Crystals of space group Cmmm that contain selenium: formation energy and mean nearest-neighbour distance

For 11 crystals of space group Cmmm that contain selenium I calculated the formation energy and mean nearest-neighbour distance with SevenNet-l3i5, using SevenNet, and collected the results in the table below. Only the mean atomic mass is not a result of the calculations, since it is just the formula weight divided by the number of atoms.

```
crystal      formation energy (eV/atom)  mean nearest-neighbour distance (Å)  mean atomic mass (u)
Zn2SeO                           -0.940                                 2.13                 56.43
Al4TeSeO4                        -1.812                                 2.16                 37.85
Ta2Se5                           -0.425                                 2.52                108.11
ZrSiSe4                          -0.627                                 2.54                 72.53
Nb2Se5                           -0.422                                 2.54                 82.95
Bi4TeSeO4                        -0.942                                 2.56                110.65
HfTi2Pb3Se9                      -0.714                                 2.62                107.10
Ge4TeSe3                         -0.171                                 2.85                 81.88
Hg4TeSe3                         -0.043                                 2.92                145.86
Sn4TeSe3                         -0.390                                 3.04                104.92
Pb4TeSe3                         -0.524                                 3.12                149.16
```

Of all the entries, Zn2SeO has the smallest mean nearest-neighbour distance (2.13 Å), while Pb4TeSe3 has the largest (3.12 Å). As a rough rule, crystals with a higher mean atomic mass here also tend to have a larger mean nearest-neighbour distance, though not in every case. Ta2Se5 and Ge4TeSe3 go against the trend. The mean atomic mass is higher for Ta2Se5 (108.11 u versus 81.88 u), but the mean nearest-neighbour distance of Ta2Se5 (2.52 Å) is smaller than that of Ge4TeSe3 (2.85 Å). We see the same kind of exception with Bi4TeSeO4 and Sn4TeSe3. Although the mean atomic mass of Bi4TeSeO4 is higher (110.65 u against 104.92 u), its mean nearest-neighbour distance is smaller: 2.56 Å for Bi4TeSeO4 versus 3.04 Å for Sn4TeSe3. The series Ge4TeSe3 2.85 Å, Sn4TeSe3 3.04 Å, Pb4TeSe3 3.12 Å swaps a single element for the next one down its group, and the mean nearest-neighbour distance increases every time.